Calculated values of surface energy and mean nearest-neighbour distance: films that contain germanium

Calculated surface energy and mean nearest-neighbour distance are given below for 8 films that contain germanium. All values were obtained with PBEsol using VASP.

\begin{tabular}{lrrrr}
\hline
crystal & crystal structure & film & surface energy (J/m²) & mean nearest-neighbour distance (Å) \\
\hline
Ti2GeO6(001) & C2 & 5.9 Å & 1.56 & 1.701 \\
Ge2SiN4(010) & P2\_1/m & 7.6 Å & 2.37 & 1.741 \\
ZnGeN2(100) & Pna2\_1 & 5.4 Å & 1.58 & 1.802 \\
HfGeO4(010) & P2\_1/m & 5.8 Å & 0.33 & 1.805 \\
Si2Ge2SnC(100) & Imm2 & 5.4 Å & 0.76 & 2.169 \\
NiIrGe2(100) & Pmn2\_1 & 7.2 Å & 1.85 & 2.373 \\
NiPdGe(100) & Pmn2\_1 & 3.9 Å & 1.64 & 2.411 \\
GeSnSb2(110) & I-42d & 11.5 Å & 0.38 & 2.823 \\
\hline
\end{tabular}

The highest surface energy here belongs to Ge2SiN4(010) (2.37 J/m²), and the lowest to HfGeO4(010) (0.33 J/m²). In this table there is no clear relation between the surface energy and the mean nearest-neighbour distance.